The table below lists the defect formation energy and gap between filled and empty levels of 18 point defects in crystals that contain magnesium, which I calculated with r2SCAN in GPAW.

| crystal | crystal structure | defect | defect formation energy (eV) | gap between filled and empty levels (eV) |
|---|---|---|---|---|
| MgCdHgSe3 | P3m1 | Hg-on-Mg antisite, cell of 24 atoms | 2.40 | 0.584 |
| Mg4CdSe5 | R3m | Cd-on-Mg antisite (site 3 of 4), cell of 30 atoms | 1.43 | 2.214 |
| Mg2ZnCdTe4 | Cm | Mg-on-Cd antisite, cell of 32 atoms | -0.97 | 1.981 |
| MgTiO3 | C2/m | Mg interstitial, cell of 31 atoms | 1.68 | 0.064 |
| Mg4SiGeO8 | P3m1 | O vacancy (site 4 of 4), cell of 27 atoms | 4.46 | 3.486 |
| Mg8SiGe3 | Pm-3m | Si-on-Ge antisite, cell of 24 atoms | 0.40 | 0.344 |
| Mg3Zn5O8 | Imm2 | Zn-on-Mg antisite (site 2 of 3), cell of 32 atoms | 2.45 | 1.978 |
| MgZn2O3 | Cmc2_1 | Zn-on-Mg antisite, cell of 24 atoms | 2.43 | 1.771 |
| MgCuP | Pnma | Mg vacancy, cell of 23 atoms | 1.69 | 0.000 |
| KMgBi | P4/nmm | Bi vacancy, cell of 23 atoms | 3.36 | 0.000 |
| MgTiAl2O6 | P-3m1 | Mg vacancy, cell of 39 atoms | 10.11 | 0.000 |
| NaMgBO3 | C2/c | Mg-on-Na antisite, cell of 36 atoms | 2.81 | 0.000 |
| Mg2Ge | antifluorite | Ge-on-Mg antisite, cell of 24 atoms | 1.13 | 0.000 |
| MgPbTeSe | R3m | Se vacancy, cell of 27 atoms | 2.88 | 0.964 |
| Mg2Sn3O8 | P6_3mc | O vacancy (next to 3 Sn), cell of 25 atoms | 4.41 | 1.679 |
| MgZnO2 | R-3m | Zn-on-Mg antisite, cell of 28 atoms | 2.89 | 3.012 |
| MgAl2S4 | spinel | Mg vacancy, cell of 27 atoms | 5.66 | 0.000 |
| MgZnCd4Se6 | Cm | Mg interstitial, cell of 37 atoms | 0.50 | 0.869 |

In this set, knowing the defect formation energy of a crystal tells me little about its gap between filled and empty levels. The defects are neutral, and their energies are for atoms exchanged with the pure elements.